# Calculated band gap, electron affinity and ionisation energy of films that contain oxygen

To get a feel for how such data can be read, we start from a table of 14 films that contain oxygen. Their band gap, electron affinity and ionisation energy were calculated with PBE+D3 in GPAW. The geometry of each crystal was taken from a previous relaxation, which used PBE as its method.

| crystal | crystal structure | film | band gap (eV) | electron affinity (eV) | ionisation energy (eV) |
|---|---|---|---|---|---|
| SiO2(100) | rutile | 12.7 Å | 4.6 | 3.92 | 8.53 |
| Ge2N2O(010) | Cmc2_1 | 11.7 Å | 1.7 | 4.89 | 6.62 |
| Si2SeO3(001) | – | 7 Å, Se at the surface | 2.4 | 4.03 | 6.44 |
| ZnSn2O5(001) | Cmcm | 10.4 Å | 0.6 | 5.93 | 6.57 |
| Ga2O3(100) | C2/m | 18.2 Å | 2.0 | 5.05 | 7.03 |
| ZnO(001) | rock salt | 13.0 Å | 0.7 | 4.50 | 5.20 |
| BAsO4(100) | I-4 | 6.9 Å | 3.3 | 3.29 | 6.60 |
| Al2O3(0001) | R-3c | 8.7 Å | 4.7 | 1.84 | 6.53 |
| MgO(110) | rock salt | 7.5 Å | 1.9 | 2.73 | 4.63 |
| BeO(100) | P4_2/mnm | 7.0 Å | 5.7 | 1.19 | 6.88 |
| In2O3(0001) | R-3c | 7.4 Å | 1.5 | 5.07 | 6.59 |
| AlGaO3(0001) | R-3 | 17.9 Å | 3.5 | 3.12 | 6.62 |
| ZnSnO3(100) | C2/m | 10.4 Å | 1.6 | 5.14 | 6.75 |
| ZnBe3O4(010) | Amm2 | 6.8 Å | 0.5 | 3.81 | 4.31 |

If we sort the table by band gap, BeO(100) comes out on top with 5.7 eV, and ZnBe3O4(010) sits at the bottom with 0.5 eV. In most cases, the crystal with the larger band gap of a pair is also the one whose electron affinity is smaller, so one property tends to fall as the other rises. Not every pair follows the trend, however. Ga2O3(100) has a larger band gap than ZnBe3O4(010), with 2.0 eV compared with 0.5 eV, but its electron affinity of 5.05 eV is larger than the 3.81 eV of ZnBe3O4(010). The tendency also fails for SiO2(100) compared with MgO(110). Here SiO2(100) is the crystal with the larger band gap (4.6 eV versus 1.9 eV), and still its electron affinity is larger, since it comes to 3.92 eV, whereas MgO(110) has 2.73 eV. The mean band gap is 0.8 eV for the 4 crystals that contain zinc and 3.1 eV for the crystals that remain.